# Crystals that contain zirconium: Fermi velocity and density of states near the Fermi level

The numbers in this table are calculated, not measured: Fermi velocity and density of states near the Fermi level for 8 crystals that contain zirconium, from WC runs in Elk. Before these calculations, all structures had been relaxed with PBE. Mean atomic mass is worked out from the formula, not computed in the runs.

```
crystal  structure  mean atomic mass (u)  mean Fermi velocity (×10⁵ m/s)  DOS within 0.2 eV of the Fermi level (states/eV per atom)
ZrN      rock salt                    53                            10.2                                                        0.3
ZrTaC2      P4/mmm                    74                             7.3                                                        0.3
ZrTaSi2       Pmmm                    82                             5.7                                                        0.5
ZrC      rock salt                    52                             5.6                                                        0.2
ZrHf          R-3m                   135                             4.4                                                        1.5
ZrTiSi2       Pmmm                    49                             4.4                                                        0.5
ZrCd        P4/nmm                   102                             4.0                                                        0.7
ZrHf     CsCl type                   135                             3.8                                                        1.8
```

- There is a general tendency for a higher Fermi velocity to come with a lower density of states near the Fermi level.
- Compare ZrN with ZrC: Fermi velocity is 10.2 ×10⁵ m/s and 5.6 ×10⁵ m/s, density of states near the Fermi level is 0.3 states/eV per atom and 0.2 states/eV per atom. So ZrN has the higher Fermi velocity but the higher density of states near the Fermi level.
- ZrN comes out with the highest Fermi velocity, 10.2 ×10⁵ m/s. The lowest Fermi velocity belongs to ZrHf (CsCl type), at 3.8 ×10⁵ m/s.